**Work function, mean nearest-neighbour distance and surface energy of films with (010) faces**

Below are the work function, mean nearest-neighbour distance and surface energy for 9 films with (010) faces. All values come from PBEsol calculations that I ran in GPAW.

| crystal | crystal structure | film | work function (eV) | mean nearest-neighbour distance (Å) | surface energy (J/m²) |
|---|---|---|---|---|---|
| WMo(010) | Cmmm | 6.7 Å | 4.83 | 2.659 | 3.427 |
| NbMo(010) | Cmmm | 9.1 Å | 4.56 | 2.706 | 2.725 |
| TaNb(010) | Cmmm | 11.6 Å | 4.74 | 2.775 | 2.471 |
| TaAl2Pt(010) | Pmc2_1 | 5.7 Å | 4.02 | 2.602 | 2.451 |
| TiMoSi2(010) | P-6m2 | 4.4 Å | 3.75 | 2.485 | 2.245 |
| NbAl6W(010) | C2/m | 3.9 Å | 4.35 | 2.612 | 2.097 |
| TiTaNbC3(010) | Imm2 | 6.6 Å | 3.58 | 2.131 | 1.761 |
| NiGe(010) | Pnma | 6.9 Å | 4.68 | 2.318 | 1.736 |
| Sr2Ge(010) | Pnma | 7.7 Å | 2.85 | 3.044 | 0.675 |

Crystals with a higher surface energy tend to have a larger work function as well, though not in every case. One exception is TaAl2Pt(010): its surface energy is higher than that of NiGe(010) (2.451 J/m² against 1.736 J/m²), yet its work function is smaller (4.02 eV against 4.68 eV). No crystal in the table exceeds WMo(010) in surface energy (3.427 J/m²), and none falls below Sr2Ge(010) (0.675 J/m²). Mean surface energy: 2.799 J/m² for the 3 crystals that contain molybdenum, 1.865 J/m² for the others. With values of 1.761 J/m² and 1.736 J/m², TiTaNbC3(010) and NiGe(010) are almost equal in surface energy, yet their work function differs clearly: 3.58 eV against 4.68 eV.